**Crystals that contain silver: computed band gaps**

Below are the band gaps of 6 crystals that contain silver. These were computed, not measured. We used LDA as run in PySCF 2.15.1. Before these calculations, the structures were relaxed with HSE06. Unlike the other columns, the mean atomic mass was not computed. It was derived from the formula.

| crystal | structure | mean atomic mass (u) | band gap (eV) |
|---|---|---|---|
| ZnCuAgSiS4 | I-4 | 49 | 0.9 |
| Zn2GaAgS4 | I-42m | 55 | 1.1 |
| CuAgHgSiS4 | I-4 | 66 | 0.2 |
| InCdAgSe3 | Cm | 95 | 0.0 |
| CdAg2SnTe3S | Cm | 108 | 0.0 |
| CdAg2SnTe3S | P1 | 108 | 0.0 |

Mean atomic mass and band gap tended to move in opposite directions. A higher mean atomic mass usually came with a smaller band gap. The tendency failed for Zn2GaAgS4 and ZnCuAgSiS4. Zn2GaAgS4 had a higher mean atomic mass (55 u against 49 u). But its band gap of 1.1 eV was larger than the 0.9 eV of ZnCuAgSiS4. Calculated with LDA, band gaps are usually too small compared with measurement.